Results for sheets that contain tellurium: electron affinity, ionisation energy and band gap

This memo collects calculated electron affinity, ionisation energy and band gap for 10 sheets that contain tellurium. The calculations were run with r2SCAN+rVV10 in VASP. Before these calculations, the structures were relaxed with r2SCAN+D3(BJ).

```json
[
  {"crystal": "TiGeTe6", "form": "2 layers", "electron affinity (eV)": 4.4, "ionisation energy (eV)": 4.92, "band gap (eV)": 0.501},
  {"crystal": "HgPbTe2", "form": "single layer", "electron affinity (eV)": 4.7, "ionisation energy (eV)": 5.44, "band gap (eV)": 0.729},
  {"crystal": "Hf2TeSe2S", "form": "single layer", "electron affinity (eV)": 4.8, "ionisation energy (eV)": 5.25, "band gap (eV)": 0.410},
  {"crystal": "BiSbTeSe2", "form": "parallel, Se over Bi", "electron affinity (eV)": 4.7, "ionisation energy (eV)": 5.71, "band gap (eV)": 1.005},
  {"crystal": "ThTe3", "form": "single layer", "electron affinity (eV)": 4.8, "ionisation energy (eV)": 5.83, "band gap (eV)": 1.063},
  {"crystal": "CrSiTe3", "form": "2 layers", "electron affinity (eV)": 4.6, "ionisation energy (eV)": 5.23, "band gap (eV)": 0.658},
  {"crystal": "Bi2Te2S", "form": "parallel, Te over S", "electron affinity (eV)": 4.6, "ionisation energy (eV)": 5.44, "band gap (eV)": 0.882},
  {"crystal": "HfTeSe", "form": "2 layers", "electron affinity (eV)": 4.8, "ionisation energy (eV)": 4.96, "band gap (eV)": 0.164},
  {"crystal": "Ga5InTe6", "form": "single layer", "electron affinity (eV)": 3.7, "ionisation energy (eV)": 5.53, "band gap (eV)": 1.798},
  {"crystal": "Bi2Te3", "form": "3 layers", "electron affinity (eV)": 4.4, "ionisation energy (eV)": 5.23, "band gap (eV)": 0.792}
]
```

In most cases, a higher ionisation energy goes together with a larger band gap. Comparing Hf2TeSe2S with CrSiTe3 shows an exception. The ionisation energy of Hf2TeSe2S is higher (5.25 eV against 5.23 eV), while its band gap is smaller (0.410 eV against 0.658 eV).

Averaged over the 3 crystals that contain selenium, the band gap is 0.526 eV, compared with 0.918 eV for the rest. The largest band gap in the table belongs to Ga5InTe6 (1.798 eV), and the smallest belongs to HfTeSe (0.164 eV).